Minimum optical phonon frequency, density, volume per atom and maximum zone-centre phonon frequency without LO shift across crystals that contain aluminium

Below are minimum optical phonon frequency, density, volume per atom and maximum zone-centre phonon frequency without LO shift of 8 crystals that contain aluminium. The values come from MACE-MPA-0 calculations run in MACE 0.3.16.

| crystal | min. optical phonon at Γ (cm⁻¹) | density (g/cm³) | volume per atom (Å³) | max. phonon at Γ, no LO shift (cm⁻¹) |
|---|---|---|---|---|
| NbAl8CuRh2 (Cmmm) | 21.19 | 4.52 | 17.71 | 395 |
| Al3In3Ni4 (P2/m) | 57.65 | 6.85 | 16.00 | 338 |
| Al5Ag (P2/m) | 69.81 | 4.05 | 16.60 | 257 |
| Hf2AlAgO6 (P4/mmm) | -334.73 | 7.34 | 13.30 | 802 |
| LiAl2Ni (Heusler) | 205.94 | 3.94 | 12.61 | 481 |
| Al2PtIr (P4/mmm) | 45.84 | 12.88 | 14.22 | 352 |
| TiAl3N4 (Pm) | 175.45 | 3.48 | 11.04 | 630 |
| AlSbAsP (Cm) | 17.76 | 4.19 | 25.24 | 385 |

The highest minimum optical phonon frequency in the table belongs to LiAl2Ni (205.94 cm⁻¹), the lowest to Hf2AlAgO6 (-334.73 cm⁻¹). The table shows minimum optical phonon frequency falling as density rises. Crystals with a higher density mostly have a lower minimum optical phonon frequency. The tendency does not hold for Al3In3Ni4 and AlSbAsP. Despite a higher density (6.85 g/cm³ against 4.19 g/cm³), Al3In3Ni4 has a higher minimum optical phonon frequency, 57.65 cm⁻¹ against 17.76 cm⁻¹.

In the phonon frequency table, a negative value marks an imaginary frequency, so the structure is not stable as given.